## Gallium-doped crystals that contain tin and their distance to the site's neighbours and change in volume per atom

Here we look at 15 gallium-doped crystals that contain tin. For each one, PET-MAD-S 1.6 calculations in UPET gave the distance to the site's neighbours and change in volume per atom shown in the table.

```
crystal,crystal structure,defect,mean distance to neighbours (Å),change in volume (%)
Li2Sn5,P4/mbm,"Ga-doped, cell of 28 atoms",3.1515,1.0
SnPb2TeSe2,Immm,"Ga-doped, cell of 30 atoms",3.0836,0.0
Ge2SnTe2Se,Cm,"Ga-doped, cell of 24 atoms",3.0727,-1.4
Cs2SnI6,Fm-3m,"Ga-doped, cell of 36 atoms",2.8134,-1.5
SiGeSn2,P3m1,"Ga-doped, cell of 32 atoms",2.5714,0.2
GeSn,R-3m,"Ga-doped, cell of 28 atoms",2.5377,-1.9
Si11Sn,Cm,"Ga-doped, cell of 36 atoms",2.4633,0.3
Si4Ge5Sn,I-4m2,"Ga-doped, cell of 30 atoms",2.4474,0.4
Si5Sn3,Pmm2,"Ga-doped, cell of 32 atoms",2.4312,-1.4
Si3Ge4Sn,Amm2,"Ga-doped, −2% biaxial strain in the (001) plane, cell of 32 atoms",2.4086,-1.0
Si7Sn,P3m1,"Ga-doped, cell of 32 atoms",2.4072,0.6
CdSnP2,I-42d,"Ga-doped, cell of 40 atoms",2.3785,-1.2
Cu2ZnSnS4,I-4,"Ga-doped, cell of 32 atoms",2.3217,0.4
InSnBrO3,Pmmm,"Ga-doped, cell of 24 atoms",2.0971,-1.3
Ba2TiSnO6,Fm-3m,"Ga-doped, cell of 40 atoms",2.0124,0.1
```

Among these crystals, Ga-doped GeSn has the smallest change in volume per atom (-1.9 %) and Ga-doped Li2Sn5 the largest (1.0 %). The change in volume per atom does not follow the distance to the site's neighbours in any clear way here. For Ga-doped Si4Ge5Sn the distance to the site's neighbours is 2.4474 Å and the change in volume per atom 0.4 %. For Ga-doped Si3Ge4Sn these are 2.4086 Å and -1.0 %: nearly the same distance to the site's neighbours, clearly different change in volume per atom.